**Lattice parameter a and density in crystals of space group Pm-3m that contain oxygen, computed values**

Each row is one of 10 crystals of space group Pm-3m that contain oxygen. The columns give the lattice parameter a and density. These are calculated values (SevenNet-0, SevenNet 0.13.0).

```
crystal  a (Å)  density (g/cm³)
Li3OF     3.67              1.9
NbO       4.26              7.0
MgZn3O4   4.32              5.9
Zn3SnO    4.32              6.8
Na3IO     4.73              3.3
Ca3PbO    4.88              4.9
Sr3MgO4   5.05              4.5
Sr3CdO4   5.10              5.5
BaCa3O    5.27              3.1
BaSr3O4   5.33              5.1
```

Knowing the density of a crystal in this table does not help you guess its lattice parameter a. The lattice parameter a is largest for BaSr3O4 (5.33 Å) and smallest for Li3OF (3.67 Å). Take the 3 crystals that contain strontium. On average, their lattice parameter a is 5.16 Å. The other crystals average 4.49 Å.